**Results for films that contain tellurium: band gap and ionisation energy**

Runs in GPAW with PBEsol gave the band gap and ionisation energy of the 9 films that contain tellurium listed in the table.

```
crystal,crystal structure,film,band gap (eV),ionisation energy (eV)
Cd4Te2SeS(010),Cm,11.0 Å,1.2,5.430
Cd2TeSe(010),Pmn2_1,8.9 Å,1.3,5.446
MgTe3(100),P-42_1m,3.9 Å,0.9,4.880
Hg3Te2Se(11-20),P3m1,9.0 Å,0.6,5.027
InTe(010),C2/m,4.5 Å,0.8,5.134
GeTe(11-20),R3m,12.5 Å,0.5,4.684
GaAgTeSe(11-20),P3m1,7.7 Å,1.0,5.386
Te8S(100),C2,7.4 Å,0.8,4.843
PbTe(100),NiAs type,8.9 Å,0.5,4.494
```

In most cases, a crystal with a higher ionisation energy also showed a larger band gap. One case ran the other way: Hg3Te2Se(11-20), with the higher ionisation energy (5.027 eV against 4.843 eV for Te8S(100)), had a band gap of 0.6 eV, smaller than the 0.8 eV of Te8S(100). Averaged over the 4 crystals that contain selenium, the band gap was 1.0 eV, against 0.7 eV for the rest.